With PET-OMAD-S in UPET 0.3.1, the bulk modulus and Debye temperature were calculated for 10 crystals of space group P-3m1. The results are listed in the table.

| crystal | bulk modulus (GPa) | elastic Debye temperature (K) |
|---|---|---|
| Zr2RuN3 | 258.16 | 638.9 |
| K2W3O9 | 217.58 | 592.8 |
| Al3Co2Ir | 195.72 | 485.1 |
| Cu2Ir | 211.94 | 358.3 |
| AlIn2Ni3 | 136.56 | 296.3 |
| Sc3AgIr2 | 137.30 | 274.7 |
| Ca2MgTe3 | 42.81 | 259.3 |
| Y3Zn2Ag | 63.51 | 247.7 |
| Ba3Zn2Cd | 23.01 | 166.2 |
| Cs2RbI3 | 12.92 | 124.4 |

The Debye temperature ranges from 124.4 K for Cs2RbI3 to 638.9 K for Zr2RuN3. The Debye temperature and the bulk modulus tend to rise together. A higher Debye temperature is mostly found with a higher bulk modulus. One exception is Al3Co2Ir compared with Cu2Ir: Al3Co2Ir has the higher Debye temperature of the two (485.1 K against 358.3 K), yet its bulk modulus is lower (195.72 GPa against 211.94 GPa).